# Crystals of four elements: net spin moments per atom

We calculate the net spin moments per atom of 18 crystals of four elements with r2SCAN, running VASP 6.6.1, and collect the results in this table. Before these calculations, we relax all crystal structures with PBEsol. The mean atomic mass column needs only the formula of each crystal, not a calculation.

```
crystal               mean atomic mass (u)  net moment per atom (μB)
Zr2FeBiTe2 (P-4m2)                   117.1                     0.287
MnPbAsF (P4/nmm)                      89.0                     0.000
Mn2Cu2BiAs (P4mm)                     86.8                     1.449
Mn2CoAuGe2 (P-6m2)                    85.2                     1.411
AlCoNiPt (Pmmm)                       84.9                     0.533
NdFeAsO (P4/nmm)                      72.8                     1.248
TiMnCo4Sn2 (P4/nmm)                   72.0                     0.878
Fe5Co3NiPt (P4mm)                     71.0                     2.083
FeRuBi2O6 (R3)                        67.1                     0.487
Ba2CuWO6 (Fm-3m)                      61.8                     0.100
ScFeBi2O6 (C2/m)                      61.5                     0.491
LaNdFeO4 (I4mm)                       57.6                     0.962
MnCu2SnS4 (I-4)                       53.6                     0.625
Sr3Co2Br2O5 (I4/mmm)                  51.7                     0.559
CsKMnF4 (I4mm)                        43.3                     0.714
FeCoNi6B4 (Amm2)                      42.5                     0.334
Ti4Fe2CN (P-3m1)                      41.1                     0.263
MnFe2NiB4 (Pm)                        33.6                     0.465
```

The net spin moment per atom varies without any clear dependence on the mean atomic mass.